# Crystals of space group Cmmm that contain palladium, calculated volume per atom and bulk modulus

The volume per atom and bulk modulus of 6 crystals of space group Cmmm that contain palladium in this table come from PET-OMAD-S calculations in UPET. Mean atomic mass is fixed by the formula, so it is not a result of these calculations. These results say nothing about whether every listed crystal can be made, and some have never existed outside of paper.

```
crystal,volume per atom (Å³),bulk modulus (GPa),mean atomic mass (u)
Au7Pd,16.59,167.21,185.7
Cu2AuPdSn2,16.96,112.18,111.3
CaZrPd2Pb,20.61,84.53,110.3
YGa2Pd,19.02,92.89,83.7
Al3Pd5,14.14,167.15,76.6
SrCaPd4P4,16.72,116.06,67.7
```

Where the bulk modulus is higher, the volume per atom is usually smaller. An exception: Au7Pd has a higher bulk modulus than Al3Pd5 (167.21 GPa against 167.15 GPa), while its volume per atom is larger (16.59 Å³ against 14.14 Å³).